Table of effective hole mass, minimum direct gap and effective electron mass for crystals of three elements

We calculated the effective hole mass, minimum direct gap and effective electron mass of 7 crystals of three elements with HSE06+D3(BJ). The calculations were run in VASP, and the results are collected in the table below. All structures were first relaxed with r2SCAN+D3(BJ). Only then were the listed properties calculated, with a different method. The mean atomic mass is given from the formula of each crystal. No calculation of the structure enters it.

| crystal | hole mass (mₑ) | minimum direct gap (eV) | mean atomic mass (u) | electron mass (mₑ) |
|---|---|---|---|---|
| Si3GeS8 (I-42m) | 0.90 | 2.637 | 34 | 0.516 |
| Ga2TeSe (P-3m1) | 0.27 | 1.321 | 87 | 0.143 |
| H16C11S2 (P-1) | 2.05 | 2.790 | 7 | 2.336 |
| W2TeS3 (C2/m) | 0.73 | 1.831 | 99 | 0.528 |
| H16Se2C11 (P-1) | 1.84 | 2.451 | 11 | 4.957 |
| Sn4TeS7 (P3m1) | 0.51 | 1.555 | 69 | 0.431 |
| Te2H16C11 (P-1) | 1.09 | 1.464 | 14 | 2.109 |

The effective electron mass and the effective hole mass tend to go together here. Where the effective electron mass is larger, the effective hole mass is mostly larger as well. Compare W2TeS3 with Si3GeS8: the effective electron mass of W2TeS3 is larger (0.528 mₑ against 0.516 mₑ), while its effective hole mass is smaller (0.73 mₑ against 0.90 mₑ). This runs against the tendency. Of the crystals listed, 3 contain carbon. Their mean effective hole mass is 1.66 mₑ, while that of the others is 0.60 mₑ. Among these crystals the effective hole mass is largest for H16C11S2 and smallest for Ga2TeSe, with values of 2.05 mₑ and 0.27 mₑ.